## Crystals of space group P-3m1 that contain nitrogen: lattice parameter a and density

Below are the lattice parameter a and density of 17 crystals of space group P-3m1 that contain nitrogen. We calculated them with r2SCAN, using the unnamed code.

```
crystal    a (Å)  density (g/cm³)
Ti3CN2      3.02              5.2
Nb2N3       3.03              7.2
Hf8Mo4CN3   3.14             12.4
Hf2CN4      3.51              8.2
HfNb2CN2    3.18              9.9
Ga2InN3     3.09              7.9
TaMo2N3     2.87             11.2
ZrMoN2      2.97              8.1
HfTi2C2N    3.12              8.1
TaNbN2      2.92             11.6
Hf2GeN4     3.54              8.4
TiMo3N4     2.85              8.2
YGa2N3      3.18              6.7
Hf3CN2      3.23             13.4
Hf2SiN4     3.52              7.8
Hf2TiC2N    3.20             10.7
Ti4Al2CN    3.02              4.2
```

There is no clear link between lattice parameter a and density in this table. With 3.14 Å and 3.12 Å, Hf8Mo4CN3 and HfTi2C2N are nearly level in lattice parameter a. In density they differ clearly: 12.4 g/cm³ against 8.1 g/cm³.